### Computed minimum direct gap and effective hole mass of crystals that contain tantalum

The minimum direct gap and effective hole mass shown here for 13 crystals that contain tantalum were obtained by calculation, with LDA as the method and GPAW as the program. Before these calculations, the structures had been relaxed with a different method, PBE. The mean atomic mass is not a calculated result. It follows directly from the formula.

| crystal | structure | minimum direct gap (eV) | mean atomic mass (u) | hole mass (mₑ) |
|---|---|---|---|---|
| MgHfTa2O8 | P2 | 3.622 | 57.72 | 2.15 |
| TaPbAsO6 | P312 | 1.349 | 62.12 | 0.60 |
| TaNbAl2N4O2 | P1 | 2.828 | 41.58 | 2.10 |
| TaAgO3 | cubic perovskite | 2.073 | 67.36 | 1.62 |
| TaNbH2O6 | R3 | 2.899 | 37.19 | 1.03 |
| Li2TaNbO6 | R-3 | 2.870 | 38.37 | 1.71 |
| Li2TaOF5 | P3_1 | 4.705 | 33.98 | 3.21 |
| TaNbS5 | Cm | 0.720 | 62.02 | 0.98 |
| LuScTa2O8 | Imm2 | 3.266 | 59.15 | 2.53 |
| NaLiTaNbO6 | C2 | 3.871 | 39.98 | 1.98 |
| TaFeSb | half-Heusler | 1.320 | 119.52 | 0.97 |
| ScTa2AlO8 | Imm2 | 2.583 | 46.82 | 2.08 |
| Ta3SbO10 | Pm | 1.634 | 58.90 | 2.16 |

On the whole, crystals with a higher mean atomic mass have a smaller minimum direct gap, though there are exceptions. MgHfTa2O8 does not fit this tendency: its mean atomic mass is higher than that of Li2TaNbO6 (57.72 u against 38.37 u), yet its minimum direct gap is larger (3.622 eV against 2.870 eV). A close match in mean atomic mass does not guarantee one in minimum direct gap. LuScTa2O8 and Ta3SbO10, at 59.15 u and 58.90 u, have minimum direct gaps of 3.266 eV and 1.634 eV.